### Computed effective electron mass and band gap in a set of sheets that contain bromine

This table holds calculated effective electron mass and band gap for 7 sheets that contain bromine. The method was PBE+D3(BJ), and the program Quantum ESPRESSO 7.5.

| crystal | form | electron mass (mₑ) | band gap (eV) |
|---|---|---|---|
| ZnCdBr2Cl2 | single layer | 0.40 | 3.52 |
| ZnCdBr4 | 2 layers | 0.30 | 3.10 |
| BiBr3 | single layer | 0.50 | 2.99 |
| InBrO | single layer | 0.35 | 2.37 |
| CdHgBr4 | 2 layers | 0.37 | 2.01 |
| AuBr | 3 layers | 0.65 | 1.56 |
| Sb2IBrO2 | single layer | 0.22 | 1.24 |

Of all entries, AuBr has the largest effective electron mass (0.65 mₑ) and Sb2IBrO2 the smallest (0.22 mₑ). Within this set, the effective electron mass gives no clear indication of the band gap.